Table of Fermi velocity and density of states near the Fermi level for crystals that contain nickel

The table lists the Fermi velocity and density of states near the Fermi level of 12 crystals that contain nickel, calculated with SCAN in VASP. Structures relaxed previously with PBE were used for these calculations. The column of mean atomic mass is derived from the chemical formula alone.

| crystal | structure | mean Fermi velocity (×10⁵ m/s) | mean atomic mass (u) | DOS within 0.2 eV of the Fermi level (states/eV per atom) |
|---|---|---|---|---|
| MnFe2Ni | P3m1 | 2.747 | 56.33 | 0.93 |
| CoNiCuPt | P4mm | 3.408 | 94.06 | 0.88 |
| NiCu | R-3m | 3.749 | 61.12 | 0.79 |
| TaAl2Ni | I-4m2 | 3.404 | 73.40 | 0.76 |
| Co2NiPt | P4/mmm | 3.683 | 92.91 | 0.70 |
| InNi2Bi | Immm | 5.149 | 110.30 | 0.61 |
| FeNi3 | Cu3Au type | 3.902 | 57.98 | 0.58 |
| MnNi2Ge | Heusler | 5.101 | 61.24 | 0.54 |
| InNi2Sb | Immm | 4.795 | 88.49 | 0.52 |
| Al2CoNi | Pmm2 | 3.699 | 42.90 | 0.51 |
| FeCoNiPt | Pmmm | 4.931 | 92.14 | 0.44 |
| AlNiAgPt | P4mm | 5.710 | 97.16 | 0.41 |

A higher Fermi velocity mostly goes with a lower density of states near the Fermi level. The tendency does not hold for InNi2Bi compared with Al2CoNi. With Fermi velocity values of 5.149 ×10⁵ m/s and 3.699 ×10⁵ m/s, their densities of states near the Fermi level are 0.61 states/eV per atom and 0.51 states/eV per atom, so the density of states near the Fermi level of InNi2Bi is higher. Likewise, the tendency is not followed by NiCu and Co2NiPt. A higher Fermi velocity is found for NiCu than for Co2NiPt (3.749 ×10⁵ m/s and 3.683 ×10⁵ m/s, respectively), while the density of states near the Fermi level of NiCu, at 0.79 states/eV per atom, is higher than that of Co2NiPt, at 0.70 states/eV per atom.

It should be kept in mind that some of these crystals are known only from calculations. Whether all of them can be made is not shown here.